The table lists the lattice parameter b, density and mean nearest-neighbour distance of 6 crystals of space group Pmn2_1 that contain tellurium, which we calculate with SevenNet-0 in SevenNet 0.13.0.

| crystal | b (Å) | density (g/cm³) | mean nearest-neighbour distance (Å) |
|---|---|---|---|
| Zn2TeSe | 7.3123 | 5.28 | 2.54 |
| AlCuTe2 | 8.5663 | 5.10 | 2.58 |
| ZnCd2TeSeS | 8.6589 | 5.15 | 2.57 |
| In2TeS | 11.3506 | 5.63 | 2.70 |
| Mg2TeSe | 7.6968 | 3.48 | 2.66 |
| Cd2TeSe | 9.0739 | 5.42 | 2.74 |

In2TeS has the largest lattice parameter b in the table (11.3506 Å), and Zn2TeSe has the smallest lattice parameter b (7.3123 Å). The table shows a tendency for the mean nearest-neighbour distance to increase with the lattice parameter b. A comparison of ZnCd2TeSeS and Mg2TeSe runs against this tendency. ZnCd2TeSeS has the larger lattice parameter b of the two (8.6589 Å against 7.6968 Å), while its mean nearest-neighbour distance (2.57 Å) is smaller than that of Mg2TeSe (2.66 Å).